## Band gap and formation energy of selected crystals that contain potassium

The band gap and formation energy of 7 crystals that contain potassium were calculated with PBE, using VASP, and are collected in the table.

```json
[
  {"crystal": "K4PbTeC (R3m)", "band gap (eV)": 1.125, "formation energy (eV/atom)": 0.0447},
  {"crystal": "KNbSe3 (R3m)", "band gap (eV)": 0.149, "formation energy (eV/atom)": -0.7959},
  {"crystal": "K2NaWF6 (Fm-3m)", "band gap (eV)": 0.000, "formation energy (eV/atom)": -2.3483},
  {"crystal": "K2TaVO6 (Fm-3m)", "band gap (eV)": 0.654, "formation energy (eV/atom)": -2.3759},
  {"crystal": "KNbO3 (C2/m)", "band gap (eV)": 3.428, "formation energy (eV/atom)": -2.4908},
  {"crystal": "KLaZr2O6 (P4/mmm)", "band gap (eV)": 3.045, "formation energy (eV/atom)": -3.2145},
  {"crystal": "RbKCa2F6 (Fm-3m)", "band gap (eV)": 6.270, "formation energy (eV/atom)": -3.4484}
]
```

K4PbTeC has the highest formation energy in the table (0.0447 eV/atom) and RbKCa2F6 the lowest (-3.4484 eV/atom). There is a general tendency for the formation energy to decrease as the band gap increases. Compare K4PbTeC with K2NaWF6: the band gap is 1.125 eV and 0.000 eV respectively, so K4PbTeC has the larger band gap, yet its formation energy is higher (0.0447 eV/atom against -2.3483 eV/atom).